# Calculated minimum direct gaps for crystals that contain germanium

The table below lists the minimum direct gaps of 7 crystals that contain germanium, calculated with r2SCAN+D3(BJ) in GPAW 26.7.0. All calculations start from structures that had already been relaxed with PBE+D3(BJ). The mean atomic mass needs no calculation, since the formula alone fixes it.

```json
[
  {"crystal": "SiGeN2F2", "structure": "Cmmm", "mean atomic mass (u)": 27.8, "minimum direct gap (eV)": 2.46},
  {"crystal": "SiGeN2", "structure": "P3m1", "mean atomic mass (u)": 32.2, "minimum direct gap (eV)": 1.69},
  {"crystal": "Ge2CO2", "structure": "I-4m2", "mean atomic mass (u)": 37.9, "minimum direct gap (eV)": 1.90},
  {"crystal": "GeC", "structure": "wurtzite", "mean atomic mass (u)": 42.3, "minimum direct gap (eV)": 3.30},
  {"crystal": "GeC", "structure": "P6_3/mmc", "mean atomic mass (u)": 42.3, "minimum direct gap (eV)": 1.43},
  {"crystal": "Si3Ge3As2P4", "structure": "Cm", "mean atomic mass (u)": 48.0, "minimum direct gap (eV)": 0.73},
  {"crystal": "GePbAsP", "structure": "R3m", "mean atomic mass (u)": 96.4, "minimum direct gap (eV)": 0.71}
]
```

The largest minimum direct gap belongs to GeC (wurtzite), and the smallest to GePbAsP. In general, where the mean atomic mass is higher, the minimum direct gap is smaller, with some exceptions. GeC (wurtzite) does not fit this tendency. Its mean atomic mass is higher than that of SiGeN2 (42.3 u against 32.2 u), yet its minimum direct gap is larger (3.30 eV against 1.69 eV). The 3 crystals that contain carbon have a mean minimum direct gap of 2.21 eV, the others one of 1.40 eV.